# Crystals of space group I4/mmm that contain nickel: elastic constant C11, mean nearest-neighbour distance, elastic constant C12 and shear modulus

Here are calculated elastic constant C11, mean nearest-neighbour distance, elastic constant C12 and shear modulus for 9 crystals of space group I4/mmm that contain nickel. The calculations were done with SevenNet-l3i5 in SevenNet.

```
crystal    C11 (GPa)  mean nearest-neighbour distance (Å)  C12 (GPa)  shear modulus (GPa)
Ni9Sn2Sb       223.9                                2.602      140.2                 48.7
CoNi4Si10      198.2                                2.332      133.7                 23.6
AlNi2          246.6                                2.452      154.9                 57.6
InNi3          202.6                                2.613      119.4                 48.1
Ni2IrSi6       200.0                                2.369      127.2                 24.6
FeNi2          279.1                                2.486      154.0                 61.9
Co4NiGe10      147.6                                2.425       95.0                 21.2
Fe2CoNi        327.0                                2.448      188.2                 73.1
Co2NiAg        236.2                                2.598      179.3                 65.2
```

Crystals with a higher elastic constant C11 mostly have a higher shear modulus as well, though not in every case. AlNi2 does not fit the trend. Compared with Co2NiAg, its elastic constant C11 is higher (246.6 GPa against 236.2 GPa), while its shear modulus is lower (57.6 GPa against 65.2 GPa). Shear modulus ranges from 21.2 GPa for Co4NiGe10 up to 73.1 GPa for Fe2CoNi.